This table records the minimum optical phonon frequency, volume per atom and maximum zone-centre phonon frequency without LO shift obtained for 6 crystals that contain aluminium. All values were calculated with PBEsol in VASP 6.6.1.

| crystal | structure | min. optical phonon at Γ (cm⁻¹) | volume per atom (Å³) | max. phonon at Γ, no LO shift (cm⁻¹) |
|---|---|---|---|---|
| Ti2NbAl5 | P4/mmm | 132.5 | 15.7 | 339 |
| Zr2AlSi2 | Immm | 131.1 | 16.9 | 441 |
| Al3NiPtRh | P4mm | 82.9 | 13.1 | 374 |
| Al3SbP2 | Imm2 | 80.9 | 23.0 | 428 |
| AlIn3Sb2As2 | C2 | 46.2 | 29.8 | 331 |
| AlSbP2 | P3m1 | 37.9 | 25.3 | 475 |

A larger volume per atom generally went together with a lower minimum optical phonon frequency. One exception was Ti2NbAl5: its volume per atom was larger than that of Al3NiPtRh (15.7 Å³ against 13.1 Å³), yet its minimum optical phonon frequency was higher (132.5 cm⁻¹ against 82.9 cm⁻¹). The 3 crystals that contain antimony had a mean volume per atom of 26.0 Å³, the others one of 15.2 Å³.